## On the longitudinal speed of sound, transverse speed of sound and elastic constant C44 of crystals of space group P3m1

The table below lists the longitudinal speed of sound, transverse speed of sound and elastic constant C44 of 10 crystals of space group P3m1, all calculated at the r2SCAN level with the unnamed plane-wave code.

```
crystal,longitudinal speed of sound (km/s),transverse speed of sound (km/s),C44 (GPa)
AlGaBi2,3.40,1.93,20
Cd2HgSe2S,3.48,1.57,13
MgZn5Te5S,3.92,2.06,17
Y3Sc2InSb6,4.20,2.28,32
Al2BiAs,4.36,2.48,26
GaIn2As3,4.37,2.44,29
Ge11Sn,4.95,3.01,40
Zn5CdS3O3,5.19,2.38,20
HfAl2W3C2,5.53,3.21,156
Si3Ge,7.53,4.57,52
```

The extremes of elastic constant C44 are found in HfAl2W3C2 (156 GPa) and Cd2HgSe2S (13 GPa). There is a general tendency for the elastic constant C44 to be higher in those crystals whose transverse speed of sound is higher. The tendency does not hold for Al2BiAs and Y3Sc2InSb6. Although the transverse speed of sound of Al2BiAs is higher (2.48 km/s as against 2.28 km/s), its elastic constant C44 of 26 GPa is lower than the 32 GPa of Y3Sc2InSb6. A mean elastic constant C44 of 67 GPa is found for the 3 crystals that contain aluminium, and one of 29 GPa for the remaining crystals.